### Net spin moment per atom, density of states near the Fermi level and degree of spin polarisation near the Fermi level across crystals that contain oxygen

We calculate the net spin moment per atom, density of states near the Fermi level and degree of spin polarisation near the Fermi level of 9 crystals that contain oxygen with r2SCAN+rVV10, running the unnamed code, and collect the results in this table. A prior relaxation with PBE provides the crystal structures for these calculations. The mean atomic mass column needs only the formula of each crystal, not a calculation.

| crystal | net moment per atom (μB) | DOS within 0.2 eV of the Fermi level (states/eV per atom) | mean atomic mass (u) | degree of spin polarisation (%) |
|---|---|---|---|---|
| VMnB2O6 (R-3) | 0.600 | 0.35 | 22.3 | 100.00 |
| SrZrFe2O6 (P4/mmm) | 0.738 | 0.46 | 38.7 | 57.84 |
| BaSrRu2O6 (I-42m) | 0.408 | 0.26 | 52.3 | 76.17 |
| SrFe2SnO6 (P4/mmm) | 0.771 | 0.27 | 41.4 | 25.85 |
| FeSnBi2O6 (Cm) | 0.402 | 0.12 | 68.9 | 67.45 |
| SrRu2PbO6 (I-42m) | 0.402 | 0.28 | 59.3 | 78.86 |
| Fe2O3 (R-3c) | 1.627 | 0.57 | 31.9 | 35.78 |
| SrCaRu2O6 (I-42m) | 0.401 | 0.28 | 42.6 | 96.24 |
| SrHfFe2O6 (P4/mmm) | 0.722 | 0.46 | 47.4 | 58.07 |

The data show a tendency for the density of states near the Fermi level to fall as the mean atomic mass rises, so crystals with a higher mean atomic mass mostly show a lower density of states near the Fermi level. The tendency does not hold for SrHfFe2O6 and SrFe2SnO6. Although SrHfFe2O6 has a higher mean atomic mass (47.4 u, against 41.4 u for SrFe2SnO6), its density of states near the Fermi level of 0.46 states/eV per atom is higher than the 0.27 states/eV per atom of SrFe2SnO6. The density of states near the Fermi level ranges from 0.12 states/eV per atom for FeSnBi2O6 to 0.57 states/eV per atom for Fe2O3. These calculations do not show whether all of these crystals can be made, and some exist only on paper.